Crystals of space group R-3m compared by band gaps

Given: the band gaps of 6 crystals of space group R-3m, as calculated with HSE06@PBE in GPAW 26.7.0. Before these calculations, the crystal structures were relaxed with PBEsol. The mean atomic mass needs no calculation of the crystal. The formula gives it.

```
crystal   mean atomic mass (u)  band gap (eV)
TlBiS2                     119            0.6
HfSn3S8                     66            1.5
LiYTe2                      88            1.5
Ba2NCl                      81            2.0
Ca2HN                       24            3.2
BaCaC2O6                    30            6.1
```

As a tendency, the band gap is smaller where the mean atomic mass is higher. The tendency does not hold for Ba2NCl against HfSn3S8. With a mean atomic mass of 81 u against 66 u, Ba2NCl still has a band gap of 2.0 eV, which is larger than the 1.5 eV of HfSn3S8. The largest band gap belongs to BaCaC2O6, at 6.1 eV, and the smallest band gap to TlBiS2, at 0.6 eV.